The table below listed the band gap and effective electron mass of 14 crystals that contain sodium, all calculated with PBEsol in GPAW 26.7.0. We took the crystal structures as previously relaxed with PBE.

| crystal | band gap (eV) | electron mass (mₑ) |
|---|---|---|
| NaCu2AuHg2I8 (F222) | 0.51 | 0.169 |
| Na5LiF6 (P-3m1) | 6.07 | 0.610 |
| Na3Li2Cl5 (C2/m) | 5.13 | 0.418 |
| K2Na3Ag3Se4 (Cm) | 0.87 | 0.250 |
| Ba2NaLiBi2 (P-62m) | 0.39 | 0.073 |
| NaLiNbSbS6 (R3) | 0.53 | 0.319 |
| Ba2NaLiAs2 (P-62m) | 0.63 | 0.179 |
| NaLiSe (half-Heusler) | 2.39 | 0.253 |
| Na2HCl (P4/mbm) | 2.59 | 0.451 |
| Cs2NaYCl6 (Fm-3m) | 5.01 | 1.620 |
| NaLi2TiCuSe4 (P-42m) | 1.49 | 1.115 |
| Na2SeO (P31m) | 0.51 | 0.407 |
| Na3LiBrCl3 (R3m) | 4.43 | 0.592 |
| NaTeH6O6F (R3) | 3.55 | 0.729 |

The largest band gap in the table belonged to Na5LiF6, at 6.07 eV, while Ba2NaLiBi2 had the smallest band gap, at 0.39 eV. Crystals with a larger band gap mostly had a larger effective electron mass as well, though the tendency was not strict. One exception was Na3Li2Cl5. Its band gap of 5.13 eV was larger than the 1.49 eV of NaLi2TiCuSe4, but its effective electron mass of 0.418 mₑ was smaller than the 1.115 mₑ of NaLi2TiCuSe4. The comparison of K2Na3Ag3Se4 and Na2SeO gave a further exception. For K2Na3Ag3Se4 the band gap came out larger, at 0.87 eV against 0.51 eV, and the effective electron mass came out smaller, at 0.250 mₑ against 0.407 mₑ. We split the table into the 4 crystals that contain chlorine and the others. The mean band gap was 4.29 eV for the first group and 1.69 eV for the second.